Computed maximum zone-centre phonon frequency without LO shift and lattice parameter a for a set of crystals of space group Pmm2

The following table contains calculated values of maximum zone-centre phonon frequency without LO shift and lattice parameter a for 6 crystals of space group Pmm2. The calculations were carried out in LAMMPS 22 Jul 2025 with Tersoff.

| crystal | max. phonon at Γ, no LO shift (cm⁻¹) | a (Å) |
|---|---|---|
| Si11Ge | 533.1 | 3.8546 |
| Si7Ge | 531.1 | 3.8615 |
| Si5Ge3 | 510.4 | 3.9003 |
| SiGe | 503.2 | 3.9197 |
| Si3Ge5 | 496.1 | 3.9392 |
| SiGe7 | 423.7 | 3.9799 |

The largest lattice parameter a in the table is found for SiGe7 (3.9799 Å), and the smallest lattice parameter a for Si11Ge (3.8546 Å). When the table is sorted by lattice parameter a, the crystals stand in exactly the opposite order to the one found when it is sorted by maximum zone-centre phonon frequency without LO shift.